Below are 7 point defects in crystals that contain chlorine with their maximum gap near the Fermi level and maximum atomic spin moment, as calculated using SIESTA with WC. All geometries come from an earlier relaxation with PBEsol.

| crystal | crystal structure | defect | max. gap near the Fermi level (eV) | max. spin moment of an atom (μB) |
|---|---|---|---|---|
| LuInAsCl | – | Cl vacancy, sheet, cell of 35 atoms | 1.0 | 0.230 |
| RbKTiCl6 | F-43m | V-doped, cell of 36 atoms | 1.1 | 0.992 |
| Mg3H2Cl4 | I4/mmm | Mg vacancy (6-fold site), cell of 35 atoms | 1.8 | 0.830 |
| BaCl2 | Pnma | 6.25% Te | 3.2 | 0.701 |
| CsCl | rock salt | Se-doped, cell of 32 atoms | 3.8 | 0.877 |
| LiCl | R-3m | Pb-doped, +1% biaxial strain in the (111) plane, cell of 32 atoms | 4.0 | 0.482 |
| Li2BrCl | Imma | Se-doped, cell of 32 atoms | 4.1 | 0.664 |

Maximum atomic spin moment ranges from 0.230 μB for the Cl vacancy in LuInAsCl up to 0.992 μB for V-doped RbKTiCl6. In this set, knowing the maximum atomic spin moment of a crystal says little about its maximum gap near the Fermi level.